Calculated formation energy and density are given for 13 crystals of space group Cmmm, using r2SCAN as implemented in VASP 6.6.1. Mean atomic mass is derived from composition, not from the calculations.

```
crystal      mean atomic mass (u)  formation energy (eV/atom)  density (g/cm³)
NbW7                       172.47                      -0.024             17.7
NbRe3                      162.88                       0.051             17.5
Al3Au5                     133.22                      -0.246             13.5
TaNb2Ru9                   106.37                      -0.173             12.1
LaYPt4Si4                  112.05                      -1.107             10.2
HfTi2Pb3O9                  69.32                      -2.649              9.0
Al6NiRh2Ru3                 60.80                      -0.903              7.7
ScInN2                      46.95                      -1.035              6.4
ZrGe3O8                     36.43                      -1.731              6.1
NbAl6W                      54.83                      -0.314              6.0
ZrGe3Sn2O9                  46.03                      -1.585              5.6
HfGe3Sn2S9                  61.49                      -0.163              4.1
Sr2Cl2O                     52.43                      -2.749              3.6
```

We find the lowest density for Sr2Cl2O, 3.6 g/cm³, and the highest for NbW7, 17.7 g/cm³. Crystals with a higher density tend to have a higher mean atomic mass as well. This does not hold for ScInN2 and HfGe3Sn2S9: ScInN2 has the higher density (6.4 g/cm³ against 4.1 g/cm³), but its mean atomic mass is lower (46.95 u against 61.49 u). More room per atom explains why HfGe3Sn2S9 is less dense than ScInN2 although its atoms are heavier. Its volume per atom is 25.18 Å³, compared with 12.11 Å³, and density is mean atomic mass over volume per atom. Among the 4 crystals that contain niobium, the mean density is 13.3 g/cm³. For all others it is 7.4 g/cm³.